## Table of effective hole mass, density and volume per atom for crystals that contain silicon

Below are the effective hole mass, density and volume per atom of 6 crystals that contain silicon. All values come from revPBE calculations run in SIESTA.

```
crystal             structure  hole mass (mₑ)  density (g/cm³)  volume per atom (Å³)
SnSiO3       cubic perovskite            0.42            6.193                 10.45
HfSi3O8                  P2/m            1.73            5.803                  9.32
ZnInSiN3                   Cc            0.83            5.572                 12.43
YZn2InSi2N6                P1            1.43            5.186                 12.67
Si3SnS8                    C2            1.75            2.422                 26.25
Si3SnO8                   R3m            2.04            2.258                 20.28
```

- A larger volume per atom is, as a rule, accompanied by a lower density.
- SnSiO3 and HfSi3O8 go against this tendency. The volume per atom of SnSiO3 is larger (10.45 Å³ against 9.32 Å³), yet its density is higher: 6.193 g/cm³ against 5.803 g/cm³.
- SnSiO3 has the larger volume per atom yet is the denser of the two. Its atoms are heavier on average, 38.96 u against 32.56 u for HfSi3O8. Since density is mean atomic mass divided by volume per atom, this difference in mass accounts for the higher density.
- Splitting the table gives a mean volume per atom of 18.99 Å³ for the 3 crystals that contain tin and 11.47 Å³ for all others.
- Si3SnS8 has the largest volume per atom, 26.25 Å³, while HfSi3O8 has the smallest, 9.32 Å³.